This page collects 11 crystals of space group Pm that contain sulfur together with their density, volume per atom and band gap, which we calculated with PBE using the unnamed code.

```
crystal        density (g/cm³)  volume per atom (Å³)  band gap (eV)
AlGa2In3Te4S4            4.900                  27.8          0.000
CdHg5Se5S                7.148                  29.9          0.000
CdHg5SeS5                6.855                  27.3          0.000
Cd8TeSe3S4               5.060                  28.6          0.179
Al2GaTe2S2               3.932                  26.7          0.443
ZnCd3Se3S                5.143                  27.1          0.670
Cd2SeS                   5.010                  27.8          0.708
Zn6Be4Te6Se3S            5.029                  24.2          0.764
Zr2AsP3S12               2.586                  26.2          1.276
In4SeS3                  4.909                  26.8          1.331
KNaH2SeS                 2.029                  23.9          2.539
```

On the whole, the volume per atom follows the density: where the density is higher, the volume per atom tends to be larger too. The tendency does not hold for Zn6Be4Te6Se3S and AlGa2In3Te4S4. Although the density of Zn6Be4Te6Se3S is higher (5.029 g/cm³ against 4.900 g/cm³), its volume per atom is smaller than that of AlGa2In3Te4S4 (24.2 Å³ against 27.8 Å³). In g/cm³, the density equals 1.6605 times the mean atomic mass in u divided by the volume per atom in Å³. The highest density in the table belongs to CdHg5Se5S (7.148 g/cm³), and the lowest to KNaH2SeS (2.029 g/cm³). Whether all of these crystals can be made is not something these calculations can answer, and some of them exist only on paper.